Below are 19 films with (010) faces with their surface energy and mean nearest-neighbour distance, as calculated using MACE 0.3.16 with MACE-MPA-0.

```
crystal         crystal structure    film  surface energy (J/m²)  mean nearest-neighbour distance (Å)
HfSiO4(010)                  Cmmm  13.1 Å                    1.1                               1.8475
TiO2(010)                    Pbcn  11.2 Å                    0.8                               1.8559
ZrGeO4(010)                P2_1/c   4.7 Å                    0.9                               1.8662
TiVO4(010)                   Cmmm  13.0 Å                    0.3                               1.8860
ZrHf3O8(010)                 Cmmm  10.4 Å                    1.0                               2.0361
ZrTi2N3(010)                 Immm   8.8 Å                    1.3                               2.1098
ZrHf2TiN4(010)               C2/m   7.9 Å                    2.4                               2.1271
TaW2CN2(010)                 Amm2  13.2 Å                    2.2                               2.1404
Co2P(010)                    Pnma   6.9 Å                    2.0                               2.1917
Zr4CN3(010)                  C2/m   8.0 Å                    2.5                               2.2078
NiP(010)                     Pbca   3.4 Å                    0.7                               2.2153
Ni2SiGe(010)               P2_1/m   8.5 Å                    1.6                               2.2954
TiNiSi(010)                  Pnma   5.4 Å                    2.4                               2.3717
Fe5Co(010)                   Cmmm   6.0 Å                    2.4                               2.4517
HfSnS4(010)                    Pc   6.3 Å                    0.3                               2.4676
HfTiSi2(010)               P2_1/m   5.5 Å                    1.8                               2.4823
Cu5Pt(010)                   C2/m  11.8 Å                    1.4                               2.5591
Cu2PdSn(010)               P2_1/m   8.8 Å                    0.8                               2.6415
Al5In(010)                   C2/m  18.2 Å                    0.9                               2.8439
```

In this set, knowing the mean nearest-neighbour distance of a crystal says little about its surface energy.